**Log entry: maximum shift of a host atom, outward shift of the neighbours and defect formation energy of point defects in crystals that contain selenium**

The numbers in this table are calculated, not measured: maximum shift of a host atom, outward shift of the neighbours and defect formation energy for 15 point defects in crystals that contain selenium, from PET-OMat-S+D3(BJ) runs in UPET 0.3.1.

```json
[
  {"crystal": "Ga3InSe4", "crystal structure": "P3m1", "defect": "In vacancy, −1% biaxial strain in the (0001) plane, cell of 31 atoms", "max. shift of a host atom (Å)": 1.4, "mean outward shift of neighbours (Å)": 0.095, "defect formation energy (eV)": 2.85},
  {"crystal": "Bi2Se2O", "crystal structure": "–", "defect": "Se vacancy (1-fold site), sheet, cell of 19 atoms", "max. shift of a host atom (Å)": 1.2, "mean outward shift of neighbours (Å)": -1.237, "defect formation energy (eV)": 1.48},
  {"crystal": "Ga2SeS", "crystal structure": "P6_3mc", "defect": "Se-on-Ga antisite (next to 1 Ga and 3 Se), −1.5% biaxial strain in the (0001) plane, cell of 32 atoms", "max. shift of a host atom (Å)": 1.2, "mean outward shift of neighbours (Å)": 0.232, "defect formation energy (eV)": 2.22},
  {"crystal": "SiSe2", "crystal structure": "P2_1/c", "defect": "Se vacancy (site 4 of 4), cell of 23 atoms", "max. shift of a host atom (Å)": 0.5, "mean outward shift of neighbours (Å)": 0.001, "defect formation energy (eV)": 1.27},
  {"crystal": "Ga6In2Se5S3", "crystal structure": "P3m1", "defect": "In-on-S antisite (site 2 of 3), cell of 48 atoms", "max. shift of a host atom (Å)": 0.4, "mean outward shift of neighbours (Å)": 0.297, "defect formation energy (eV)": 2.92},
  {"crystal": "SnSeS", "crystal structure": "P3m1", "defect": "S-on-Sn antisite, +0.8% biaxial strain in the (0001) plane, cell of 27 atoms", "max. shift of a host atom (Å)": 0.2, "mean outward shift of neighbours (Å)": -0.027, "defect formation energy (eV)": 2.25},
  {"crystal": "W2SeS3", "crystal structure": "P3m1", "defect": "Se-on-W antisite (next to 3 S and 3 Se), cell of 24 atoms", "max. shift of a host atom (Å)": 0.2, "mean outward shift of neighbours (Å)": 0.103, "defect formation energy (eV)": 5.16},
  {"crystal": "Cd6Se5S", "crystal structure": "Cm", "defect": "Cd vacancy (site 5 of 6), cell of 23 atoms", "max. shift of a host atom (Å)": 0.2, "mean outward shift of neighbours (Å)": -0.149, "defect formation energy (eV)": 3.45},
  {"crystal": "Mo2TeSeS2", "crystal structure": "P3m1", "defect": "Te-on-Mo antisite (next to 6 S), cell of 24 atoms", "max. shift of a host atom (Å)": 0.2, "mean outward shift of neighbours (Å)": 0.153, "defect formation energy (eV)": 5.16},
  {"crystal": "ZrHf3Se8", "crystal structure": "P-3m1", "defect": "Hf vacancy (site 1 of 2), cell of 35 atoms", "max. shift of a host atom (Å)": 0.1, "mean outward shift of neighbours (Å)": -0.112, "defect formation energy (eV)": 7.14},
  {"crystal": "TiSnSeS3", "crystal structure": "P3m1", "defect": "S-on-Sn antisite, cell of 24 atoms", "max. shift of a host atom (Å)": 0.1, "mean outward shift of neighbours (Å)": -0.103, "defect formation energy (eV)": 2.60},
  {"crystal": "WSeS", "crystal structure": "R3m", "defect": "S vacancy, cell of 35 atoms", "max. shift of a host atom (Å)": 0.1, "mean outward shift of neighbours (Å)": -0.013, "defect formation energy (eV)": 3.71},
  {"crystal": "WMoSeS3", "crystal structure": "P3m1", "defect": "S vacancy (site 6 of 6), cell of 35 atoms", "max. shift of a host atom (Å)": 0.1, "mean outward shift of neighbours (Å)": -0.017, "defect formation energy (eV)": 3.66},
  {"crystal": "HfSeS", "crystal structure": "Pm", "defect": "Se-on-S antisite (site 3 of 4), cell of 24 atoms", "max. shift of a host atom (Å)": 0.0, "mean outward shift of neighbours (Å)": 0.030, "defect formation energy (eV)": 0.57},
  {"crystal": "ZrSnSe2S2", "crystal structure": "P3m1", "defect": "Se-on-S antisite (next to 3 Zr), cell of 24 atoms", "max. shift of a host atom (Å)": 0.0, "mean outward shift of neighbours (Å)": 0.030, "defect formation energy (eV)": 0.48}
]
```

We see no clear connection between outward shift of the neighbours and maximum shift of a host atom for these crystals. Of all crystals in the table, the In-on-S antisite in Ga6In2Se5S3 has the largest outward shift of the neighbours (0.297 Å) and the Se vacancy in Bi2Se2O the smallest outward shift of the neighbours (-1.237 Å). Among the crystals, 11 contain sulfur. Their mean outward shift of the neighbours is 0.049 Å, against -0.313 Å for the remaining ones.